**Calculated maximum shift of a host atom and outward shift of the neighbours of point defects in crystals that contain tin**

The table lists maximum shift of a host atom and outward shift of the neighbours for 9 point defects in crystals that contain tin. All values were calculated with PBEsol in GPAW.

```
crystal     crystal structure                                                                   defect  max. shift of a host atom (Å)  mean outward shift of neighbours (Å)
SiGe3Sn2                 P3m1                        Si-on-Sn antisite (site 1 of 4), cell of 36 atoms                          0.210                                −0.182
Ge2SnTe2Se               P3m1                                             Se vacancy, cell of 23 atoms                          0.396                                −0.226
GeSnO4                   Cmmm                                      Ge-on-Sn antisite, cell of 24 atoms                          0.124                                −0.097
SnTe                     R-3m  Sn vacancy, +0.75% biaxial strain in the (0001) plane, cell of 31 atoms                          0.051                                 0.017
GeSnTe2                P4/mmm                                             Sn vacancy, cell of 31 atoms                          0.070                                −0.040
SiGe7Sn4                 P3m1                        Ge-on-Sn antisite (site 1 of 4), cell of 36 atoms                          0.161                                −0.133
Ge7Sn5                     C2                        Ge-on-Sn antisite (site 2 of 3), cell of 24 atoms                          0.243                                −0.121
SnPbO3       cubic perovskite                                             Pb vacancy, cell of 39 atoms                          0.157                                 0.157
SiGe2Sn                  P3m1                               Ge vacancy (site 2 of 6), cell of 35 atoms                          0.509                                −0.508
```

The outward shift of the neighbours is largest for the Pb vacancy in SnPbO3 (0.157 Å) and smallest for the Ge vacancy in SiGe2Sn (−0.508 Å). A larger outward shift of the neighbours mostly goes with a smaller maximum shift of a host atom. Compare the Pb vacancy in SnPbO3 and the Sn vacancy in GeSnTe2. For the Pb vacancy in SnPbO3, the outward shift of the neighbours is 0.157 Å, for the Sn vacancy in GeSnTe2 it is −0.040 Å. So the outward shift of the neighbours of the Pb vacancy in SnPbO3 is larger. But the maximum shift of a host atom of the Pb vacancy in SnPbO3, 0.157 Å, is larger than that of the Sn vacancy in GeSnTe2, 0.070 Å. For the 3 crystals that contain silicon, the outward shift of the neighbours averages −0.274 Å. For the remaining crystals it averages −0.052 Å.